The table below lists the density, Young's modulus, bulk modulus and volume per atom of 7 crystals of space group P-4m2, which we calculate with PET-OMat-S in UPET.

```
crystal     density (g/cm³)  Young's modulus (GPa)  bulk modulus (GPa)  volume per atom (Å³)
Al3Sb2As              3.965                     78                53.9                 27.88
InPtSn               10.381                     69                89.5                 22.85
Li2Ga2SiGe            4.034                    100                61.2                 17.43
Cu7Ag2Pd3             9.877                    121               137.3                 13.73
Mn3FeNi3Pt           10.005                    176               107.5                 12.28
MnFe3CoNi3            8.488                    195                97.9                 11.19
AlInB2N4              4.966                    337               224.3                  9.17
```

The bulk modulus ranges from 53.9 GPa for Al3Sb2As to 224.3 GPa for AlInB2N4. In most cases, a crystal with a higher bulk modulus has a smaller volume per atom. Cu7Ag2Pd3 and MnFe3CoNi3 go against this tendency: Cu7Ag2Pd3 has the higher bulk modulus (137.3 GPa against 97.9 GPa), yet its volume per atom is larger (13.73 Å³ against 11.19 Å³).